# Crystals that contain nitrogen: Fermi velocity and density of states near the Fermi level

We calculated the Fermi velocity and density of states near the Fermi level of 9 crystals that contain nitrogen with TPSS, using VASP. The results are shown in the table below. The crystal structures used here were relaxed beforehand with a different method, PBEsol.

| crystal | structure | mean Fermi velocity (×10⁵ m/s) | DOS within 0.2 eV of the Fermi level (states/eV per atom) |
|---|---|---|---|
| TiVCN | P3m1 | 2.192 | 0.773 |
| TiNbCN | P3m1 | 2.479 | 0.739 |
| NbN | zinc blende | 3.735 | 0.672 |
| HfMoCN | P3m1 | 3.932 | 0.355 |
| B2SbN | R3m | 4.968 | 0.203 |
| TaWCN | R3m | 6.795 | 0.313 |
| HfTaCN | R3m | 7.894 | 0.286 |
| AlBAsN | Pmm2 | 8.298 | 0.201 |
| AlPN2 | P-4m2 | 8.337 | 0.235 |

Comparing any two crystals in the table, the one with the higher Fermi velocity will usually have the lower density of states near the Fermi level. This is a general pattern rather than a rule without exceptions. We can see an exception when we compare HfTaCN with B2SbN. HfTaCN has the higher Fermi velocity (7.894 ×10⁵ m/s against 4.968 ×10⁵ m/s), and yet its density of states near the Fermi level of 0.286 states/eV per atom is higher than the 0.203 states/eV per atom of B2SbN. The density of states near the Fermi level spans a range from 0.201 states/eV per atom for AlBAsN up to 0.773 states/eV per atom for TiVCN. These are the lowest and highest values in the table.